Results for crystals with the zinc-blende structure: band gap and volume per atom

Listed here are the band gap and volume per atom of 9 crystals with the zinc-blende structure, as obtained from HISS calculations run in the unnamed plane-wave code. The mean atomic mass is given by the formula of each crystal and was not computed.

| crystal | band gap (eV) | mean atomic mass (u) | volume per atom (Å³) |
|---|---|---|---|
| InBi | 0.00 | 162 | 37.510 |
| CoN | 0.00 | 36 | 9.116 |
| MnN | 0.00 | 34 | 9.744 |
| HgTe | 0.23 | 164 | 34.526 |
| InSb | 0.70 | 118 | 34.363 |
| SiGe | 1.33 | 50 | 21.035 |
| MgTe | 3.70 | 76 | 33.555 |
| ZnS | 3.93 | 49 | 19.572 |
| BN | 6.69 | 12 | 5.747 |

No crystal in the table exceeds the volume per atom of InBi, which is 37.510 Å³, and none falls below that of BN, which is 5.747 Å³. There is a tendency for the volume per atom to be larger when the mean atomic mass is higher.

The tendency does not hold for CoN and MnN. With 36 u against 34 u, CoN has the higher mean atomic mass, but with 9.116 Å³ against 9.744 Å³, its volume per atom is smaller. Averaged over the 3 crystals that contain nitrogen, the volume per atom is 8.202 Å³. The remaining crystals give a mean of 30.093 Å³.